## Formation energy and density of crystals that contain mercury

This page collects calculated formation energy and density for 10 crystals that contain mercury. The calculations were carried out in VASP at the r2SCAN level.

```
crystal      structure  formation energy (eV/atom)  density (g/cm³)
BaHgAsF         P4/nmm                       −1.92            7.658
Mg3Hg2O5          Immm                       −1.85            7.837
ZnBeCdHgS4          Cm                       −0.70            5.086
LuCuHgAs2         P3m1                       −0.56            8.954
MgHg3Te4            Pm                       −0.40            6.719
AlHgSbS            R3m                       −0.36            5.682
CuAgHgSiSe4        I-4                       −0.33            6.165
CdHgSn2Se2        Pmma                       −0.23            7.280
Hg3Te2Se        C222_1                       −0.20            7.731
CdHg3As8          C222                       −0.02            7.008
```

The density of LuCuHgAs2, 8.954 g/cm³, is the highest value in the table. At the other end, 5.086 g/cm³ is obtained for ZnBeCdHgS4. When the density and the formation energy are compared across the table, no consistent relation is found. The mean density is 7.873 g/cm³ for the 3 crystals that contain arsenic and 6.643 g/cm³ for all others.